We calculated the mean nearest-neighbour distance and density of 11 crystals that contain aluminium with r2SCAN, using VASP, and list them in the following table. Unlike the calculated columns, the mean atomic mass comes from the formula.

| crystal | structure | mean atomic mass (u) | mean nearest-neighbour distance (Å) | density (g/cm³) |
|---|---|---|---|---|
| MgAl3 | P6_3/mmc | 26.31 | 2.85 | 2.54 |
| Al2PN | Ima2 | 24.74 | 2.03 | 2.75 |
| Al3As2P | Cm | 43.63 | 2.41 | 3.29 |
| Al3Ga3As2PN3 | P31m | 42.75 | 2.05 | 4.38 |
| Al3Rh | R-3m | 45.96 | 2.60 | 5.08 |
| AlInB2Sb4 | P-4m2 | 81.31 | 2.46 | 5.45 |
| LuAlGa2O6 | Cm | 43.74 | 1.86 | 6.38 |
| Al2PbC2 | P-3m1 | 57.04 | 2.21 | 6.62 |
| Al4CoPt | I422 | 60.32 | 2.52 | 6.69 |
| Hf2TaAlO8 | I-4 | 57.74 | 1.89 | 9.20 |
| Lu3AlN | Pm-3m | 113.18 | 2.50 | 9.53 |

The highest density in the table belongs to Lu3AlN (9.53 g/cm³), the lowest density to MgAl3 (2.54 g/cm³). A higher mean atomic mass mostly goes with a higher density, though not in every case. Exceptions exist. One is AlInB2Sb4, whose mean atomic mass of 81.31 u is higher than the 57.04 u of Al2PbC2, while its density of 5.45 g/cm³ is lower than the 6.62 g/cm³ of Al2PbC2. AlInB2Sb4 is less dense than Al2PbC2 even though its atoms are heavier. The reason is that they take up more room, with a volume per atom of 24.79 Å³ against 14.31 Å³. A mean density of 3.47 g/cm³ holds for the 3 crystals that contain phosphorus, compared with 6.44 g/cm³ for the remaining ones. Al3As2P and LuAlGa2O6 have nearly the same mean atomic mass, 43.63 u and 43.74 u, but their density differs clearly, 3.29 g/cm³ against 6.38 g/cm³.